# Results for crystals that contain zirconium: shear modulus and density

The table lists the shear modulus and density of 10 crystals that contain zirconium, calculated with PET-MAD-S 1.6 in UPET.

```
crystal      structure  shear modulus (GPa)  density (g/cm³)
ZrHfSi2S8         P422                 49.0             4.34
Zr3TiPt4Si4         Pm                 83.8            10.50
Zr4Te3SeS4         R3m                 22.4             4.74
Zr2CN             Pmmn                158.2             6.90
ZrZnCu2Se4       I-42m                 12.9             5.41
ZrHfN2            P3m1                172.9            10.50
Zr2Ta3C5        I4/mmm                153.6            10.98
Zr2Ge2PBr         P4mm                 63.6             6.39
Zr2TiN3           P2/m                137.5             6.63
SrZrAs2           R-3m                 50.2             5.46
```

As a rule, the shear modulus is higher for the crystals whose density is higher. ZrZnCu2Se4 departs from the tendency relative to ZrHfSi2S8: a higher density (5.41 g/cm³ against 4.34 g/cm³) with a lower shear modulus (12.9 GPa against 49.0 GPa). The extremes of density are 10.98 g/cm³ for Zr2Ta3C5 and 4.34 g/cm³ for ZrHfSi2S8.